We calculated the volume per atom and minimum optical phonon frequency for 11 crystals that contain zinc with PBEsol in the unnamed plane-wave code. The results are given in the table.

<table>
<tr><th>crystal</th><th>volume per atom (Å³)</th><th>min. optical phonon at Γ (cm⁻¹)</th></tr>
<tr><td>SrZnAu5 (I-4m2)</td><td>19.06</td><td>29</td></tr>
<tr><td>HfZnCu2Se4 (I-42m)</td><td>22.35</td><td>44</td></tr>
<tr><td>Mg2ZnHg3O6 (C2/m)</td><td>13.30</td><td>79</td></tr>
<tr><td>HfZnSi2O7 (C2)</td><td>11.50</td><td>27</td></tr>
<tr><td>KLuZnH6 (P3m1)</td><td>9.89</td><td>-634</td></tr>
<tr><td>ZnCu2GeS4 (I-4)</td><td>18.18</td><td>81</td></tr>
<tr><td>LaZn2 (P6/mmm)</td><td>21.47</td><td>119</td></tr>
<tr><td>La2ZnSi (Amm2)</td><td>25.31</td><td>79</td></tr>
<tr><td>ZnSnSbAs (R3m)</td><td>27.72</td><td>38</td></tr>
<tr><td>ZnSb (Pbca)</td><td>23.76</td><td>34</td></tr>
<tr><td>Ti12Zn2TlSn (P-6m2)</td><td>16.66</td><td>80</td></tr>
</table>

In this table, the minimum optical phonon frequency and the volume per atom showed no clear relation to each other. The minimum optical phonon frequency was highest for LaZn2 and lowest for KLuZnH6, with values of 119 cm⁻¹ and -634 cm⁻¹. For La2ZnSi and Ti12Zn2TlSn, the minimum optical phonon frequency hardly differed (79 cm⁻¹ against 80 cm⁻¹), yet the volume per atom was 25.31 Å³ for the first and 16.66 Å³ for the second.

We read each negative entry in the phonon table as an imaginary frequency. Such a frequency meant that the structure, as it was built, was not stable.